The table lists the mean nearest-neighbour distance and density of states near the Fermi level of 14 crystals of three elements, calculated with r2SCAN in VASP.

| crystal | structure | mean nearest-neighbour distance (Å) | DOS within 0.2 eV of the Fermi level (states/eV per atom) |
|---|---|---|---|
| Ti4CN2 | I4/mmm | 2.08 | 0.59 |
| TaRu3Si2 | P4/mmm | 2.54 | 0.53 |
| SrBi2Se6 | P-31m | 2.73 | 0.48 |
| V2Pd4Si3 | Amm2 | 2.44 | 0.42 |
| TiAlCu2 | Heusler | 2.59 | 0.41 |
| CdAg2Pb | Heusler | 3.03 | 0.31 |
| SrAg2Ge2 | I4/mmm | 2.73 | 0.29 |
| ZrTa3C4 | Cmmm | 2.24 | 0.29 |
| Cu2AuSn | Pmmn | 2.70 | 0.25 |
| ThCu2Si2 | P4/nmm | 2.54 | 0.25 |
| In2Cu3Ag | Amm2 | 2.67 | 0.23 |
| NaPbSb | P4/nmm | 3.17 | 0.15 |
| Al2AsN | P-4m2 | 2.09 | 0.14 |
| B4SbAs5 | R3m | 2.12 | 0.10 |

The density of states near the Fermi level does not vary in any consistent way with the mean nearest-neighbour distance among these crystals. Although their mean nearest-neighbour distance is almost equal, 2.08 Å for Ti4CN2 and 2.09 Å for Al2AsN, the two differ clearly in density of states near the Fermi level: 0.59 states/eV per atom against 0.14 states/eV per atom.